### Calculated distance to the site's neighbours, maximum atomic spin moment and change in volume per atom for point defects in crystals that contain indium

The distance to the site's neighbours, maximum atomic spin moment and change in volume per atom of 9 point defects in crystals that contain indium were computed in the unnamed plane-wave code at the r2SCAN level and are listed here.

| crystal | crystal structure | defect | mean distance to neighbours (Å) | max. spin moment of an atom (μB) | change in volume (%) |
|---|---|---|---|---|---|
| In2CdO4 | spinel | 25% Mg | 2.120 | 0.139 | −3.551 |
| Y2ScInN4 | Cm | 12.5% Ba | 2.616 | 0.255 | 3.461 |
| AgInTe2 | I-42d | Bi-doped, cell of 32 atoms | 2.898 | 0.305 | 0.328 |
| InP | zinc blende | Ti-doped, cell of 32 atoms | 2.449 | 0.777 | −0.753 |
| ZnAlInO4 | Imma | Ni-doped, cell of 28 atoms | 1.971 | 0.838 | −3.590 |
| InAs | zinc blende | 25% Nb | 2.573 | 1.283 | −1.523 |
| InCuSe2 | I-42d | 25% Fe | 2.440 | 2.900 | 1.118 |
| Sc2AlInO6 | R3 | Er-doped, cell of 40 atoms | 2.245 | 2.943 | 1.125 |
| InN | wurtzite | 12.5% Mn | 2.010 | 3.522 | −2.990 |

In most pairs, the crystal with the larger distance to the site's neighbours also has the larger change in volume per atom. The tendency fails for InAs with 25% Nb and Er-doped Sc2AlInO6. Although InAs with 25% Nb has the larger distance to the site's neighbours, 2.573 Å against 2.245 Å, its change in volume per atom of −1.523 % is smaller than the 1.125 % of Er-doped Sc2AlInO6. Y2ScInN4 with 12.5% Ba has the largest change in volume per atom, 3.461 %, while Ni-doped ZnAlInO4 has the smallest, −3.590 %.